**Calculated density of states near the Fermi level, net spin moment per atom and degree of spin polarisation near the Fermi level of crystals that contain arsenic**

Listed here are 9 crystals that contain arsenic together with their density of states near the Fermi level, net spin moment per atom and degree of spin polarisation near the Fermi level. All values were obtained from PBE calculations carried out in SIESTA. Before these calculations, all structures had been relaxed using PBEsol.

```
crystal	structure	DOS within 0.2 eV of the Fermi level (states/eV per atom)	net moment per atom (μB)	degree of spin polarisation (%)
CoNiAs2O6	P4mm	0.41	0.14	42
KFe2As2	I4/mmm	0.82	0.32	67
RbFe2As2	I4/mmm	0.78	0.35	64
KMnIrAs2	I-4m2	0.33	0.39	15
Mn3Ni3AsP2	P-6	0.65	0.79	52
MnAs	Pnma	0.55	0.85	28
BaCr2As2	I4/mmm	0.71	0.91	23
MnAs	NiAs type	0.68	1.32	18
Fe6GeAs	R-3m	0.76	1.36	5
```

As a rule, though with some exceptions, the net spin moment per atom is smaller for crystals whose degree of spin polarisation near the Fermi level is higher. Against this tendency, the net spin moment per atom of RbFe2As2 is larger than that of CoNiAs2O6, 0.35 μB as opposed to 0.14 μB, even though RbFe2As2 has the higher degree of spin polarisation near the Fermi level of the two (64 % as opposed to 42 %). Among these crystals, Fe6GeAs shows the largest net spin moment per atom (1.36 μB), while CoNiAs2O6 shows the smallest (0.14 μB).